# Computed minimum direct gaps for crystals that contain calcium

The table lists the calculated minimum direct gaps of 7 crystals that contain calcium, obtained with PBEsol in FLEUR. Before the calculations, each structure was relaxed with LDA. Mean atomic masses are obtained from the formulas alone and are not results of the calculations.

```
crystal           structure  mean atomic mass (u)  minimum direct gap (eV)
Ca2TeS                P-6m2                  60.0                      2.6
CaSnO3                  R3m                  41.4                      2.8
CaO               rock salt                  28.0                      3.9
Ca2TaAlO6              I4/m                  38.4                      4.2
Ca2ZrSnO6            P4/mmm                  38.6                      3.8
CsCaH3     cubic perovskite                  35.2                      2.8
CaZnSeS                P3m1                  54.1                      1.9
```

Where the minimum direct gap is larger, the mean atomic mass is mostly lower. One exception is Ca2ZrSnO6, whose minimum direct gap (3.8 eV) is larger than that of CsCaH3 (2.8 eV) while its mean atomic mass (38.6 u) is higher than that of CsCaH3 (35.2 u). In the table, the largest minimum direct gap belongs to Ca2TaAlO6 (4.2 eV) and the smallest minimum direct gap to CaZnSeS (1.9 eV). Averaged over the 4 crystals that contain oxygen, the minimum direct gap is 3.7 eV. The remaining crystals average 2.4 eV.